Films with (110) faces that contain carbon and their calculated surface energy and work function

For 13 films with (110) faces that contain carbon, I calculated the surface energy and work function with PBE, using Quantum ESPRESSO. The values are collected below.

| crystal | crystal structure | film | surface energy (J/m²) | work function (eV) |
|---|---|---|---|---|
| Hf5CN4(110) | I4/m | 15.3 Å | 2.05 | 2.67 |
| Hf3TiC2N2(110) | P4mm | 4.5 Å | 1.61 | 2.70 |
| HfTiCN(110) | P4/mmm | 4.4 Å | 1.60 | 2.75 |
| ZrNbCN(110) | P4/mmm | 6.9 Å | 1.31 | 2.95 |
| HfNbCN(110) | P4/mmm | 6.7 Å | 1.48 | 3.01 |
| Ti4CN3(110) | P4/mmm | 6.4 Å | 1.30 | 3.13 |
| Hf2Ta3C5(110) | I4/mmm | 4.5 Å | 1.79 | 3.13 |
| Ti2CN(110) | P4/mmm | 4.3 Å | 1.54 | 3.27 |
| HfC(110) | rock salt | 6.6 Å | 3.46 | 3.34 |
| TiNbCN(110) | P4/mmm | 6.6 Å | 1.32 | 3.35 |
| Ta3NbC4(110) | P4/mmm | 6.7 Å | 1.53 | 3.47 |
| Ta2VC3(110) | I4/mmm | 8.8 Å | 1.46 | 3.74 |
| Ta2NbSiC2(110) | I4mm | 8.7 Å | 1.69 | 4.27 |

The work function ranges from 2.67 eV for Hf5CN4(110) to 4.27 eV for Ta2NbSiC2(110). Within this table, knowing the work function of a crystal tells one little about its surface energy. A mean work function of 3.65 eV is found for the 4 crystals that contain tantalum, compared with 3.02 eV for the remainder.